Computed mean nearest-neighbour distance, energy above the bulk and layer spacing for sheets that contain sulfur

The table brings together 14 sheets that contain sulfur and their mean nearest-neighbour distance, energy above the bulk and layer spacing, every figure the result of a calculation with SevenNet-0+D3(BJ), run in SevenNet 0.13.0.

```
crystal       form  mean nearest-neighbour distance (Å)  energy above the bulk (J/m²)  layer spacing (Å)
NbS2Cl2   2 layers                                2.334                         0.341               6.01
GaS       4 layers                                2.340                         0.302               7.69
MoS2      3 layers                                2.403                         0.508               5.89
Ga2SeS    4 layers                                2.406                         0.306               7.93
W3MoS8    2 layers                                2.408                         0.536               6.00
WS2       5 layers                                2.410                         0.532               6.05
GaInSeS   2 layers                                2.506                         0.312               8.03
WTeS      2 layers                                2.525                         0.681               6.59
HfS2      5 layers                                2.538                         0.443               5.73
ZrS2      5 layers                                2.565                         0.438               5.67
ZrSnS4    2 layers                                2.573                         0.353               5.69
SnS2      3 layers                                2.580                         0.289               5.84
HfSeS     3 layers                                2.582                         0.456               5.85
ZrSnSe3S  2 layers                                2.646                         0.335               5.88
```

The energy above the bulk spans the range from 0.289 J/m² for SnS2 to 0.681 J/m² for WTeS. The energy above the bulk and the layer spacing show no clear relation to each other here. Averaged over the 3 crystals that contain tungsten, the energy above the bulk is 0.583 J/m². For the others, it is 0.371 J/m².